Crystals that contain carbon compared by Young's modulus and minimum optical phonon frequency

The table below gives the Young's modulus and minimum optical phonon frequency of 14 crystals that contain carbon, calculated with PBEsol in VASP 6.6.1. The mean atomic mass follows from the formula of each crystal and was not calculated.

<table>
<tr><th>crystal</th><th>Young's modulus (GPa)</th><th>min. optical phonon at Γ (cm⁻¹)</th><th>mean atomic mass (u)</th></tr>
<tr><td>CuTeCN (P6_3mc)</td><td>38</td><td>26</td><td>54.3</td></tr>
<tr><td>Zr2HfC (P6_3/mmc)</td><td>193</td><td>45</td><td>93.2</td></tr>
<tr><td>ZrHf3Al2C2 (P3m1)</td><td>258</td><td>56</td><td>88.1</td></tr>
<tr><td>HfTaAlC (P-6m2)</td><td>295</td><td>60</td><td>99.6</td></tr>
<tr><td>TaAlMoC (P-6m2)</td><td>322</td><td>69</td><td>79.0</td></tr>
<tr><td>RbAlC2O6 (R-3)</td><td>89</td><td>89</td><td>23.2</td></tr>
<tr><td>HfV2CN2 (I4/mmm)</td><td>380</td><td>126</td><td>53.4</td></tr>
<tr><td>Hf4CN2 (I4/mmm)</td><td>325</td><td>130</td><td>107.7</td></tr>
<tr><td>NbMnC2 (P6_3/mmc)</td><td>436</td><td>134</td><td>43.0</td></tr>
<tr><td>TiSi3C4 (P-4m2)</td><td>246</td><td>175</td><td>22.5</td></tr>
<tr><td>Si4PbC5 (I-4)</td><td>362</td><td>184</td><td>38.0</td></tr>
<tr><td>Ti4CN3 (P4/mmm)</td><td>503</td><td>202</td><td>30.7</td></tr>
<tr><td>TiSi2C3 (Cmc2_1)</td><td>244</td><td>212</td><td>23.3</td></tr>
<tr><td>B2CS (I-42d)</td><td>492</td><td>387</td><td>16.4</td></tr>
</table>

Here mean atomic mass and minimum optical phonon frequency tend to go in opposite directions: where the mean atomic mass is higher, the minimum optical phonon frequency is mostly lower. Hf4CN2 and CuTeCN run against this: Hf4CN2 has the higher mean atomic mass (107.7 u against 54.3 u), yet its minimum optical phonon frequency is higher (130 cm⁻¹ against 26 cm⁻¹).

If we split the table, the 4 crystals that contain aluminium average 68 cm⁻¹ in minimum optical phonon frequency, and the rest average 162 cm⁻¹. If we sort the table by minimum optical phonon frequency, B2CS comes out on top with 387 cm⁻¹ and CuTeCN at the bottom with 26 cm⁻¹. Calculations of this kind do not show whether all of these crystals can be made. Some of them exist only on paper.